Listed below are the density of states near the Fermi level and defect formation energy of 15 point defects in crystals that contain cobalt. All values were obtained from PBEsol calculations in VASP.

```json
[
  {"crystal": "CoNi3Si8", "crystal structure": "Pmmm", "defect": "Ni vacancy (site 1 of 2), cell of 23 atoms", "DOS within 0.4 eV of the Fermi level (states/eV per atom)": 0.3, "defect formation energy (eV)": 2.603},
  {"crystal": "CoNi3Si4", "crystal structure": "Pm", "defect": "Si-on-Ni antisite (site 3 of 3), cell of 32 atoms", "DOS within 0.4 eV of the Fermi level (states/eV per atom)": 0.3, "defect formation energy (eV)": 2.344},
  {"crystal": "La3Co4Sn13", "crystal structure": "Pm-3n", "defect": "Sn vacancy (12-fold site), cell of 39 atoms", "DOS within 0.4 eV of the Fermi level (states/eV per atom)": 0.4, "defect formation energy (eV)": 0.224},
  {"crystal": "CoSi2", "crystal structure": "R-3m", "defect": "Co-on-Si antisite, −2.25% biaxial strain in the (111) plane, cell of 24 atoms", "DOS within 0.4 eV of the Fermi level (states/eV per atom)": 0.4, "defect formation energy (eV)": 2.809},
  {"crystal": "Al2CoAg", "crystal structure": "P4/mmm", "defect": "Co-on-Ag antisite, cell of 32 atoms", "DOS within 0.4 eV of the Fermi level (states/eV per atom)": 0.4, "defect formation energy (eV)": -0.113},
  {"crystal": "CoRuSi2Sb2", "crystal structure": "R3m", "defect": "Ru-on-Sb antisite (next to 1 Co, 3 Ru and 6 Si), cell of 24 atoms", "DOS within 0.4 eV of the Fermi level (states/eV per atom)": 0.5, "defect formation energy (eV)": 0.411},
  {"crystal": "CaZrCo4Si4", "crystal structure": "C2/m", "defect": "Co vacancy (site 1 of 2), cell of 29 atoms", "DOS within 0.4 eV of the Fermi level (states/eV per atom)": 0.6, "defect formation energy (eV)": 1.940},
  {"crystal": "HfCoNiSi2", "crystal structure": "I-4m2", "defect": "Ni-on-Si antisite, cell of 25 atoms", "DOS within 0.4 eV of the Fermi level (states/eV per atom)": 0.7, "defect formation energy (eV)": 1.440},
  {"crystal": "SrCo2As2", "crystal structure": "I4/mmm", "defect": "Co vacancy, cell of 24 atoms", "DOS within 0.4 eV of the Fermi level (states/eV per atom)": 0.7, "defect formation energy (eV)": 0.491},
  {"crystal": "GaFe3Co4", "crystal structure": "P4/mmm", "defect": "Ga-on-Co antisite, cell of 32 atoms", "DOS within 0.4 eV of the Fermi level (states/eV per atom)": 0.8, "defect formation energy (eV)": 0.538},
  {"crystal": "TaCo3Ni3Mo", "crystal structure": "Amm2", "defect": "Co-on-Mo antisite, cell of 32 atoms", "DOS within 0.4 eV of the Fermi level (states/eV per atom)": 0.9, "defect formation energy (eV)": 1.127},
  {"crystal": "Fe8Co3Ni", "crystal structure": "Pm-3m", "defect": "Fe-on-Co antisite, cell of 24 atoms", "DOS within 0.4 eV of the Fermi level (states/eV per atom)": 1.0, "defect formation energy (eV)": 0.484},
  {"crystal": "TaCo3", "crystal structure": "Cu3Au type", "defect": "Co vacancy, cell of 31 atoms", "DOS within 0.4 eV of the Fermi level (states/eV per atom)": 1.1, "defect formation energy (eV)": 2.349},
  {"crystal": "CoNi", "crystal structure": "R-3m", "defect": "Ni-on-Co antisite, cell of 32 atoms", "DOS within 0.4 eV of the Fermi level (states/eV per atom)": 1.2, "defect formation energy (eV)": -0.064},
  {"crystal": "TiCo2", "crystal structure": "cubic Laves", "defect": "Ti-on-Co antisite, cell of 24 atoms", "DOS within 0.4 eV of the Fermi level (states/eV per atom)": 1.3, "defect formation energy (eV)": 1.308}
]
```

In this set of crystals, the density of states near the Fermi level does not follow the defect formation energy in any clear way. For the Si-on-Ni antisite in CoNi3Si4 and the Co vacancy in TaCo3, the defect formation energy differs only slightly (2.344 eV against 2.349 eV), whereas the density of states near the Fermi level differs considerably (0.3 states/eV per atom against 1.1 states/eV per atom).

Energies are reported for neutral defects, with atoms added or removed relative to the pure elements.